## Computed volume per atom, bulk modulus and density of states near the Fermi level for a set of crystals that contain platinum

Using VASP 6.6.1 at the AM05 level, the volume per atom, bulk modulus and density of states near the Fermi level were computed for 9 crystals that contain platinum, and the table below reports them. The mean atomic mass listed here is derived from the formula, not computed by the workflow.

| crystal | volume per atom (Å³) | bulk modulus (GPa) | DOS within 0.2 eV of the Fermi level (states/eV per atom) | mean atomic mass (u) |
|---|---|---|---|---|
| PtSn2 (fluorite) | 22.32 | 106.7 | 0.338 | 144.2 |
| In2Pt (antifluorite) | 21.53 | 106.8 | 0.378 | 141.6 |
| PtAs (NiAs type) | 17.47 | 162.4 | 0.471 | 135.0 |
| ScPt3 (Cu3Au type) | 15.36 | 227.4 | 0.669 | 157.5 |
| MnPt3 (Cu3Au type) | 14.41 | 255.3 | 0.813 | 160.0 |
| Co3Pt (Cu3Au type) | 11.65 | 236.6 | 1.215 | 93.0 |
| CoPt3 (Cu3Au type) | 13.92 | 268.7 | 1.338 | 161.0 |
| NiPt3 (Cu3Au type) | 13.88 | 273.4 | 1.586 | 161.0 |
| Ni3Pt (Cu3Au type) | 11.60 | 236.9 | 1.652 | 92.8 |

The highest bulk modulus in this set belongs to NiPt3 (273.4 GPa), and the lowest bulk modulus belongs to PtSn2 (106.7 GPa). Comparing the columns shows that a higher density of states near the Fermi level mostly accompanies a higher bulk modulus, even if the pattern has exceptions. The tendency does not hold for CoPt3 and Ni3Pt. Here the crystal with the higher bulk modulus is CoPt3 (268.7 GPa against 236.9 GPa), but the density of states near the Fermi level of CoPt3 (1.338 states/eV per atom) is lower than that of Ni3Pt (1.652 states/eV per atom). The 6 crystals that belong to the Cu3Au type have a mean bulk modulus of 249.7 GPa, while the remaining crystals average 125.3 GPa.